Table of Young's modulus, elastic constant C11 and elastic constant C12 for crystals of three elements

For 10 crystals of three elements, the Young's modulus, elastic constant C11 and elastic constant C12 were calculated with PET-OMat-S, using UPET 0.3.1, and are given in the following table. Mean atomic masses are included for reference. They are fixed by the formula and are not calculated quantities.

```
crystal   structure  Young's modulus (GPa)  C11 (GPa)  C12 (GPa)  mean atomic mass (u)
AlGaW6         Pm-3                  301.2        472        141                 150.0
Nb3CrN4        R-3m                  263.8        433        190                  48.3
Si4PbC5       I-4m2                  337.4        404         23                  38.0
Ta6AlPt       P-4m2                  192.2        327        124                 163.5
Ti3TaC2    P6_3/mmc                  154.7        301        157                  58.1
NiWP2         P-3m1                  246.2        280        130                  76.1
Sc4Se3S       Pm-3m                   84.2        186         30                  56.1
Al2BiP         P3m1                   69.0         88         32                  73.5
GaAuTe2        R-3m                   64.8         88         36                 130.5
Hg8Se3S5       P3m1                   42.1         67         37                 125.1
```

The elastic constant C11 and the Young's modulus tend to rise together across the table. The tendency does not hold for AlGaW6 and Si4PbC5. With an elastic constant C11 of 472 GPa, AlGaW6 exceeds Si4PbC5 (404 GPa), but the Young's modulus of AlGaW6, 301.2 GPa, is lower than that of Si4PbC5, 337.4 GPa. The highest Young's modulus in the table belongs to Si4PbC5, with 337.4 GPa, and the lowest to Hg8Se3S5, with 42.1 GPa.